**Computed values for films with (111) faces: work function and net spin moment per atom**

Below, 9 films with (111) faces are compared by their work function and net spin moment per atom, each calculated with r2SCAN as implemented in VASP. All calculations start from structures that had already been relaxed with PBEsol.

```
crystal       crystal structure                    film  work function (eV)  net moment per atom (μB)
TaMnPt6(111)                  –  9 Å, Ta at the surface               5.548                      0.61
Ni(111)                     fcc                   6.0 Å               4.841                      0.85
FePd3(111)           Cu3Au type                   4.4 Å               4.971                      1.07
CrAu3(111)           Cu3Au type                   7.0 Å               4.837                      1.14
FePt3(111)           Cu3Au type                   4.5 Å               5.358                      1.15
MnPt3(111)                    –  9 Å, Mn at the surface               5.151                      1.18
Co3Pt(111)           Cu3Au type                   8.3 Å               5.016                      1.51
Fe3Pt(111)           Cu3Au type                   6.4 Å               4.927                      2.32
Fe3Ni(111)           Cu3Au type                   6.0 Å               5.063                      2.36
```

The largest net spin moment per atom in the table belongs to Fe3Ni(111) (2.36 μB), and the smallest to TaMnPt6(111) (0.61 μB). Within this table, the work function and the net spin moment per atom show no clear relation to each other. On average, the net spin moment per atom comes to 1.72 μB for the 4 crystals that contain iron and to 1.06 μB for the others.